# Films with (100) faces that contain selenium, electron affinity, ionisation energy and band gap

Calculated values, HSE06@PBE in GPAW: electron affinity, ionisation energy and band gap for 10 films with (100) faces that contain selenium, one row per crystal. The structures are not relaxed at this level. I took them from a PBEsol relaxation done beforehand.

```
crystal           crystal structure    film  electron affinity (eV)  ionisation energy (eV)  band gap (eV)
Zn3SeS2(100)                   Imm2   9.6 Å                     3.3                     6.7          3.357
Zn3Te2Se(100)                  Imm2   4.2 Å                     2.7                     6.1          3.314
LiGaSeS(100)                 Pmn2_1   7.8 Å                     3.5                     6.6          3.121
MgCdSe2(100)                 Pmn2_1   8.5 Å                     3.7                     6.6          2.872
ZnCd2SeS2(100)                 Imm2   6.1 Å                     3.7                     6.5          2.792
Mg2HgTe2Se(100)                Imm2   6.7 Å                     3.5                     5.8          2.320
Ag2Se(100)                     Cmcm   6.9 Å                     3.9                     5.8          1.922
Bi2Se3(100)                    Pnma   5.8 Å                     4.3                     5.8          1.499
BiSbSe3(100)                   Pnma   5.8 Å                     4.2                     5.6          1.393
SnPb3Te2Se2(100)               C2/m  21.6 Å                     3.6                     4.1          0.493
```

As a rough rule, a larger band gap comes with a smaller electron affinity in these crystals. I note Ag2Se(100) as an exception. Against SnPb3Te2Se2(100), it has the larger band gap (1.922 eV against 0.493 eV), while its electron affinity is larger (3.9 eV against 3.6 eV). The electron affinity runs from 2.7 eV for Zn3Te2Se(100) up to 4.3 eV for Bi2Se3(100).